**Results for crystals of space group P4/mmm that contain sulfur: Fermi velocity and lattice parameter a**

Calculations with LDA, carried out in CP2K 2026.2, gave the Fermi velocity and lattice parameter a of 6 crystals of space group P4/mmm that contain sulfur shown in the table.

```
crystal  mean Fermi velocity (×10⁵ m/s)   a (Å)
Al2TeS                            8.387  3.8845
Ga2TeS                            9.163  3.8911
ZnPbSeS                           7.671  3.8994
Hg2TeS                            7.200  4.0636
Cd2TeS                            5.405  4.0358
HgPbSeS                           6.568  4.0141
```

When the crystals were compared pairwise, the one with the larger lattice parameter a usually had the lower Fermi velocity. The trend was broken by Ga2TeS and Al2TeS: although the lattice parameter a was larger for Ga2TeS (3.8911 Å) than for Al2TeS (3.8845 Å), the Fermi velocity of Ga2TeS was higher, at 9.163 ×10⁵ m/s against 8.387 ×10⁵ m/s. With 4.0636 Å, Hg2TeS showed the largest lattice parameter a of all entries. At the other end, the lattice parameter a of Al2TeS was 3.8845 Å.